Point defects in crystals that contain tellurium: calculated change in volume per atom, substitution energy, maximum gap near the Fermi level and distance to the site's neighbours

The table below lists the change in volume per atom, substitution energy, maximum gap near the Fermi level and distance to the site's neighbours of 6 point defects in crystals that contain tellurium. All values were calculated with HSE06 in the unnamed plane-wave code.

| crystal | crystal structure | defect | change in volume (%) | substitution energy (eV) | max. gap near the Fermi level (eV) | mean distance to neighbours (Å) |
|---|---|---|---|---|---|---|
| Sr5TeSe4 | I4/m | S-doped, cell of 40 atoms | -0.5 | 0.0 | 2.92 | 3.1052 |
| ZnTe | zinc blende | Be-doped, cell of 32 atoms | -1.6 | 0.4 | 2.28 | 2.4811 |
| CdTe | wurtzite | S-doped, cell of 36 atoms | -1.8 | -0.2 | 1.50 | 2.6048 |
| ZnAg2GeTe4 | I-4 | Si-doped, cell of 32 atoms | -0.5 | -0.1 | 1.03 | 2.5363 |
| HgZnTe2 | I-42d | Sb-doped, cell of 32 atoms | -0.2 | 1.6 | 0.79 | 2.6865 |
| In3AgP2Te2 | P-4m2 | S-doped, cell of 32 atoms | 1.1 | 0.3 | 0.43 | 2.6633 |

There is a general tendency for the maximum gap near the Fermi level to be smaller where the change in volume per atom is larger. The trend does not hold for S-doped Sr5TeSe4 and S-doped CdTe. Although the change in volume per atom of S-doped Sr5TeSe4 is larger (-0.5 % compared with -1.8 %), its maximum gap near the Fermi level of 2.92 eV is larger than the 1.50 eV of S-doped CdTe. Of the crystals in the table, S-doped In3AgP2Te2 has the largest change in volume per atom, 1.1 %, and S-doped CdTe has the smallest, -1.8 %.

We treat only neutral defects, and we compute their energies for atoms exchanged with the pure elements.